The table below lists the mean nearest-neighbour distance, surface energy and work function of 8 films with (001) faces, all calculated with AM05 in SIESTA.

| crystal | crystal structure | film | mean nearest-neighbour distance (Å) | surface energy (J/m²) | work function (eV) |
|---|---|---|---|---|---|
| NiSi(001) | P2_13 | 11.3 Å | 2.31 | 1.25 | 4.62 |
| NiCu2Sn(001) | Cmcm | 4.3 Å | 2.49 | 1.48 | 4.33 |
| Al2CuAg2(001) | Immm | 6.8 Å | 2.68 | 1.47 | 4.11 |
| PdBiSb(001) | P-1 | 19.0 Å | 2.78 | 0.45 | 3.81 |
| Fe(001) | bcc | 11.2 Å | 2.41 | 3.27 | 3.52 |
| CaBi2(001) | Cmcm | 4.5 Å | 3.09 | 0.54 | 3.47 |
| Hf3C2N(001) | I4/mmm | 20.6 Å | 2.24 | 2.04 | 3.14 |
| BaPb(001) | Cmcm | 12.0 Å | 3.37 | 0.55 | 2.41 |

On the whole, the surface energy and the mean nearest-neighbour distance move in opposite directions: where the surface energy is higher, the mean nearest-neighbour distance is usually smaller. One exception is NiCu2Sn(001). Its surface energy of 1.48 J/m² is higher than the 1.25 J/m² of NiSi(001), but its mean nearest-neighbour distance, at 2.49 Å, is larger than that of NiSi(001), at 2.31 Å. The highest surface energy belongs to Fe(001) (3.27 J/m²), while PdBiSb(001) has the lowest (0.45 J/m²).